# Calculated volume per atom and formation energy for crystals that contain selenium

Listed below are 7 crystals that contain selenium with their volume per atom and formation energy, as calculated with revPBE+D3(BJ) in VASP 6.6.1.

```
crystal           volume per atom (Å³)  formation energy (eV/atom)
Ga2TeSe (R3m)                   26.515                      -0.389
In2TeSe (R3m)                   31.618                      -0.333
CdSe (rock salt)                22.376                      -0.510
Al2TeSe (R3m)                   26.679                      -0.384
CdSe (NiAs type)                22.677                      -0.468
Sb8Te10SeS (P-1)                29.638                      -0.154
Bi2TeSe (P3m1)                  30.527                      -0.273
```

Of the crystals listed, Sb8Te10SeS had the highest formation energy, -0.154 eV/atom, and CdSe (rock salt) had the lowest formation energy, -0.510 eV/atom. The crystals with the higher formation energy generally also had the larger volume per atom. The tendency did not hold for Sb8Te10SeS and In2TeSe. With a higher formation energy (-0.154 eV/atom against -0.333 eV/atom), Sb8Te10SeS nevertheless had the smaller volume per atom of the two (29.638 Å³ against 31.618 Å³). Where a single element was replaced by the one below it in its group, the formation energy rose at some steps and fell at others (Al2TeSe -0.384 eV/atom, Ga2TeSe -0.389 eV/atom, In2TeSe -0.333 eV/atom).